Survey of ionisation energy and electron affinity in films that contain silicon

Here are 20 films that contain silicon with their ionisation energy and electron affinity. Every value was computed with HSE06@PBE, and the runs were done in GPAW 26.7.0. The geometries used here come from an earlier relaxation with PBE.

| crystal | crystal structure | film | ionisation energy (eV) | electron affinity (eV) |
|---|---|---|---|---|
| Ga2SiGeO7(010) | Cm | 12.2 Å | 8.6 | 4.963 |
| ZnSiO3(100) | C2/m | 11.8 Å | 7.7 | 4.681 |
| SiO2(0001) | P3_221 | 18.4 Å | 9.8 | 4.259 |
| SiS2(110) | I-42d | 6.0 Å | 7.5 | 4.154 |
| Si3N4(0001) | P6_3/m | 4.4 Å | 6.8 | 4.147 |
| Si5PbC6(10-10) | P31m | 14.4 Å | 6.4 | 3.991 |
| Mg3Si3S2O7(001) | – | 7 Å, S at the surface | 6.8 | 3.882 |
| SiGe2(001) | Cmcm | 9.9 Å, H-capped | 4.7 | 3.635 |
| SiGe4(001) | C2/m | 16.5 Å, H-capped | 4.9 | 3.491 |
| SiGe3(10-10) | P6_3mc | 10.4 Å, H-capped | 4.8 | 3.380 |
| SiSn(110) | zinc blende | 10.7 Å, H-capped | 4.9 | 3.298 |
| ZnSiN2(010) | Pna2_1 | 12.6 Å | 7.1 | 3.215 |
| SiC(110) | zinc blende | 20.1 Å, H-capped | 5.6 | 3.173 |
| Si2Ge(010) | Imm2 | 5.9 Å, H-capped | 5.2 | 3.064 |
| HfSiO4(110) | I4_1/amd | 9.4 Å | 9.2 | 2.991 |
| SiGe(11-20) | wurtzite | 5.9 Å, H-capped | 5.5 | 2.662 |
| Si5Ge(100) | I-4m2 | 3.9 Å, H-capped | 5.5 | 2.631 |
| MgSiO3(100) | C2/m | 6.3 Å | 9.1 | 2.506 |
| MgSiN2(010) | Pna2_1 | 6.5 Å | 6.3 | 2.432 |
| K2SiF6(110) | Fm-3m | 8.8 Å | 10.1 | 1.366 |

Sorting by electron affinity leaves the ionisation energy without a clear pattern. The electron affinity spans from 1.366 eV for K2SiF6(110) up to 4.963 eV for Ga2SiGeO7(010).